Table of density of states near the Fermi level and work function for films that contain tungsten

We use CP2K 2026.2 to calculate, with rev-vdW-DF2, the density of states near the Fermi level and work function of 11 films that contain tungsten. The table collects the results. All structures here are relaxed beforehand with PBE.

```
crystal,crystal structure,film,DOS within 0.2 eV of the Fermi level (states/eV per atom),work function (eV)
NbWSi4(100),C2/m,16.1 Å,0.460,4.43
TiWSi4(110),F222,8.2 Å,0.523,4.54
WSiGe(110),I4mm,11.5 Å,0.621,4.62
TiW2(010),Cmmm,13.5 Å,1.056,4.69
WMoN2(100),Imm2,7.2 Å,0.645,4.69
TaW2N3(11-20),P-6m2,8.7 Å,0.509,4.72
NbW2Mo(010),Imm2,9.1 Å,0.714,4.78
TaWMo(11-20),P3m1,4.5 Å,1.206,4.85
WMoSi4(110),Cmme,7.9 Å,0.431,4.99
WP2(010),Cmc2_1,16.8 Å,0.332,5.10
PtW(001),Pmma,10.0 Å,0.819,5.42
```

Of all entries, PtW(001) shows the largest work function (5.42 eV), while NbWSi4(100) shows the smallest work function (4.43 eV). Here the density of states near the Fermi level gives no clear guide to the work function. On average, the work function is 4.64 eV for the 4 crystals that contain silicon and 4.89 eV for the others.